## Table of net spin moments per atom for crystals that contain chromium

The table lists net spin moments per atom for 9 crystals that contain chromium, calculated with r2SCAN in the unnamed code. Structures were relaxed beforehand with PBE. Unlike the other columns, the mean atomic mass is fixed by the formula alone.

| crystal | structure | mean atomic mass (u) | net moment per atom (μB) |
|---|---|---|---|
| CrW4MoN6 | P1 | 80.61 | 0.2 |
| CrSb2 | I4/mcm | 98.51 | 1.0 |
| ZrHfCrN3 | I4mm | 60.62 | 0.5 |
| Cr3Te4 | C2/m | 95.20 | 1.4 |
| Rb4CrPtF12 | R-3m | 45.38 | 0.1 |
| Na4CrPtF12 | R-3m | 31.50 | 0.1 |
| VCrO3 | R3c | 30.19 | 0.2 |
| Cr2Br5 | C2/c | 71.93 | 1.0 |
| CrSn2 | P6_422 | 96.47 | 1.2 |

On the whole, the mean atomic mass is higher for crystals whose net spin moment per atom is larger. An exception: Cr3Te4 has a larger net spin moment per atom than CrSb2 (1.4 μB against 1.0 μB), yet its mean atomic mass is lower (95.20 u against 98.51 u).

Whether each of these crystals can actually be made is not settled by such calculations, and some are purely hypothetical.